The calculations used PBE in GPAW and cover 17 crystals that contain palladium. For each, the table gives the formation energy and volume per atom.

```
crystal      structure  formation energy (eV/atom)  volume per atom (Å³)
KNaPdF4           Fmm2                       -1.99                16.799
LaPd2As2        I4/mmm                       -0.90                19.956
TiCoCuPd          P4mm                       -0.31                13.394
CuPdPtSn         F-43m                       -0.35                15.981
NaAgPdH4      P4_2/mmc                       -0.02                11.715
PdAs2             Pa-3                       -0.31                18.715
Ti2PdPtSiGe       Pmm2                       -0.76                17.387
TiPdSi2         Pmn2_1                       -0.51                14.649
NiPdSn2          P-3m1                       -0.37                19.041
Pd4Si3Ge            Pm                       -0.50                15.477
NiPd              R-3m                        0.07                13.348
NiPdGe            P3m1                       -0.30                14.234
CoPd             P-3m1                        0.05                13.377
Fe2PdRu         P4/mmm                        0.08                13.216
GaNiCuPd         F-43m                       -0.32                13.104
Cu6PdSn         P4/mmm                       -0.03                13.791
Fe2PdRh         P4/mmm                       -0.03                13.675
```

There is a tendency for the formation energy to be lower where the volume per atom is larger. A departure from this pattern appears for PdAs2 and TiPdSi2. The volume per atom is larger for PdAs2 (18.715 Å³) than for TiPdSi2 (14.649 Å³), yet the formation energy is higher for PdAs2 (-0.31 eV/atom) than for TiPdSi2 (-0.51 eV/atom). The highest formation energy in the table belongs to Fe2PdRu, at 0.08 eV/atom, and the lowest formation energy to KNaPdF4, at -1.99 eV/atom.